**Computed distance to the site's neighbours, change in volume per atom and maximum gap near the Fermi level for point defects in crystals that contain aluminium**

The table below lists the distance to the site's neighbours, change in volume per atom and maximum gap near the Fermi level of 13 point defects in crystals that contain aluminium, calculated with PBEsol in the unnamed plane-wave code.

| crystal | crystal structure | defect | mean distance to neighbours (Å) | change in volume (%) | max. gap near the Fermi level (eV) |
|---|---|---|---|---|---|
| AlAgS2 | P3m1 | Sn-doped, cell of 36 atoms | 2.63 | 2.42 | 1.0 |
| Al3Ga4Sb7 | Cm | Te-doped, cell of 42 atoms | 2.76 | 1.11 | 0.5 |
| Ba3AlAs3 | Cmce | K-doped, cell of 28 atoms | 3.44 | -0.23 | 0.7 |
| AlGaIn2P4 | Pm | 6.25% Si | 2.48 | 0.58 | 1.0 |
| AlInAsP | Pmm2 | Se-doped, cell of 32 atoms | 2.64 | 1.34 | 0.9 |
| AlBiO3 | R3c | In-doped, cell of 40 atoms | 2.11 | 4.05 | 2.7 |
| Al2GaIn3N6 | Cm | S-doped, cell of 48 atoms | 2.37 | 2.65 | 0.6 |
| Al2Ga2As3P | P-4m2 | Ge-doped, +0.5% biaxial strain in the (001) plane, cell of 32 atoms | 2.50 | 0.30 | 0.8 |
| LaYAl2O6 | R32 | Si-doped, cell of 40 atoms | 1.80 | -0.84 | 4.4 |
| Al5Ga3AsP7 | R3m | B-doped, cell of 48 atoms | 2.06 | -2.03 | 1.2 |
| Al4GaSb5 | Imm2 | S-doped, cell of 30 atoms | 2.49 | -1.75 | 0.6 |
| LaAlO3 | R-3c | 25% P | 2.10 | 8.63 | 2.3 |
| Ga3AlN4 | P3m1 | S-doped, cell of 32 atoms | 2.27 | 4.51 | 1.8 |

Where the distance to the site's neighbours is larger, the maximum gap near the Fermi level is usually smaller. Not every pair follows this. For Sn-doped AlAgS2 and S-doped Al2GaIn3N6 the distance to the site's neighbours is 2.63 Å and 2.37 Å, and the maximum gap near the Fermi level is 1.0 eV and 0.6 eV, so Sn-doped AlAgS2 has the larger distance to the site's neighbours but the larger maximum gap near the Fermi level. The maximum gap near the Fermi level ranges from 0.5 eV for Te-doped Al3Ga4Sb7 up to 4.4 eV for Si-doped LaYAl2O6. Averaged over the 3 crystals that contain oxygen, the maximum gap near the Fermi level is 3.1 eV. The remaining crystals average 0.9 eV.